### Defect formation energy, maximum shift of a host atom and outward shift of the neighbours of point defects in crystals that contain aluminium

I ran PBEsol calculations in the unnamed plane-wave code for 16 point defects in crystals that contain aluminium, and the table collects the resulting defect formation energy, maximum shift of a host atom and outward shift of the neighbours.

```
crystal      crystal structure                                                                                         defect  defect formation energy (eV)  max. shift of a host atom (Å)  mean outward shift of neighbours (Å)
Al5Ni3                    C2/m                                           Al vacancy (next to 7 Al and 5 Ni), cell of 31 atoms                         1.316                            0.9                                   0.0
AlGa2InSb4                Pmm2  Sb vacancy (next to 2 Ga and 2 In), −1.6% biaxial strain in the (001) plane, cell of 31 atoms                         2.202                            0.7                                  -0.2
Sc2AlGaO6                   R3                                                      O vacancy (site 2 of 2), cell of 39 atoms                         5.471                            0.5                                  -0.1
AlCd2AgTe4                Pmm2                                                            Te-on-Cd antisite, cell of 32 atoms                         1.858                            0.5                                   0.2
Al2Fe                     Fddd                                                                   Al vacancy, cell of 47 atoms                         2.242                            0.3                                  -0.1
AlGa2In2As5                R3m                                              Ga-on-In antisite (site 1 of 2), cell of 40 atoms                        -0.325                            0.2                                  -0.1
Li2VAlO4                  Pmmn                                                                   Li vacancy, cell of 31 atoms                         1.345                            0.2                                   0.1
ThAlRh                   P-62m                                                                   Th vacancy, cell of 26 atoms                         3.896                            0.1                                   0.0
GaAlN2                      Cm                          Ga vacancy, −1% biaxial strain in the (11-20) plane, cell of 31 atoms                         7.683                            0.1                                   0.1
AlGaCu2Se4                 I-4                                                     Cu vacancy (site 1 of 2), cell of 39 atoms                         0.378                            0.1                                  -0.1
TaAlCu2                 P4/mmm                                                                   Al vacancy, cell of 31 atoms                         1.984                            0.1                                  -0.1
Al5NiCu                    R3m                                                     Al vacancy (site 3 of 5), cell of 27 atoms                         0.898                            0.1                                   0.0
La2Al2I               P6_3/mmc                                                                   La vacancy, cell of 39 atoms                         2.816                            0.1                                   0.0
AlIr                 CsCl type                                                            Al-on-Ir antisite, cell of 64 atoms                         0.205                            0.1                                   0.0
ZrAl3                   I4/mmm                                                     Al vacancy (site 3 of 3), cell of 39 atoms                         1.944                            0.0                                   0.0
TiV3Al2C2                 P3m1                                                            Al-on-Ti antisite, cell of 32 atoms                         1.744                            0.0                                   0.0
```

The defect formation energy is highest for the Ga vacancy in GaAlN2, with 7.683 eV, and lowest for the Ga-on-In antisite in AlGa2In2As5, with -0.325 eV. For these crystals, knowing the maximum shift of a host atom does not help much in guessing the defect formation energy.

For clarity, these are neutral defects, and the energies assume atoms are exchanged with the pure elements.